Band gaps of crystals of space group P2

The rows hold 9 crystals of space group P2. Their band gaps are calculated values, obtained with AM05 in SIESTA. All crystal structures had been relaxed with PBEsol before these calculations. The mean atomic mass is not a calculated result. It follows from the formula. AM05 band gaps usually fall short of measured ones.

```
crystal        band gap (eV)  mean atomic mass (u)
TiSiO4                   4.0                    23
SiGeO4                   4.0                    27
ZrSiO4                   4.5                    31
SnSiO4                   2.7                    35
HfSiGeSnO8               2.3                    44
HfSiO4                   4.8                    45
FeNiW2O8                 0.0                    51
HfTaMoSi6                0.0                    69
HfMn3Fe3SiGe5            0.0                    69
```

Replacing one element by the next in its group gives TiSiO4 4.0 eV, ZrSiO4 4.5 eV, HfSiO4 4.8 eV. The band gap increases each time. Crystals with a larger band gap tend to have a lower mean atomic mass. HfSiO4 and TiSiO4 go against this. HfSiO4 has the larger band gap (4.8 eV against 4.0 eV) but the higher mean atomic mass (45 u against 23 u).